For 12 crystals that contain aluminium, the formation energy, mean nearest-neighbour distance and density were calculated with MACE-MPA-0 in MACE 0.3.16, and the table gathers the results. Unlike the other columns, the mean atomic mass comes straight from the formula rather than from the calculations.

| crystal | formation energy (eV/atom) | mean nearest-neighbour distance (Å) | density (g/cm³) | mean atomic mass (u) |
|---|---|---|---|---|
| TaCrAlC (P6_3mc) | −0.37 | 2.20 | 8.7 | 67.98 |
| LuAl7Au3 (R-3c) | −0.49 | 2.64 | 8.1 | 86.80 |
| Al3Cu2Ir (Fmm2) | −0.26 | 2.44 | 7.9 | 66.71 |
| Ti2AlAuO6 (P4/mmm) | −1.95 | 2.04 | 6.2 | 41.57 |
| BaZrAl2O6 (R32) | −2.98 | 2.02 | 5.6 | 37.85 |
| AlGa2In3As6 (P1) | −0.30 | 2.53 | 5.0 | 80.03 |
| NbAlCO (P3m1) | −0.95 | 1.97 | 4.9 | 36.97 |
| Al3Ni (Cu3Au type) | −0.22 | 2.69 | 4.2 | 34.91 |
| ScAlN2 (Cm) | −1.49 | 2.08 | 4.1 | 24.99 |
| AlInP2 (R3m) | −0.40 | 2.43 | 3.6 | 50.94 |
| Al2GaBP4 (Pmm2) | −0.34 | 2.26 | 2.9 | 32.30 |
| MgAl4 (I4/mmm) | 0.01 | 2.86 | 2.5 | 26.45 |

A higher formation energy generally goes with a larger mean nearest-neighbour distance here, although individual crystals may not follow it. One pair that goes against it is Al2GaBP4 and LuAl7Au3. Although Al2GaBP4 has the higher formation energy, −0.34 eV/atom compared with −0.49 eV/atom, its mean nearest-neighbour distance of 2.26 Å is smaller than the 2.64 Å of LuAl7Au3. Comparing NbAlCO with Ti2AlAuO6 gives one more exception. The higher formation energy belongs to NbAlCO, at −0.95 eV/atom against −1.95 eV/atom, but its mean nearest-neighbour distance of 1.97 Å is still smaller than the 2.04 Å of Ti2AlAuO6. No other crystal in the table reaches the mean nearest-neighbour distance of MgAl4, 2.86 Å, and none falls below that of NbAlCO, 1.97 Å.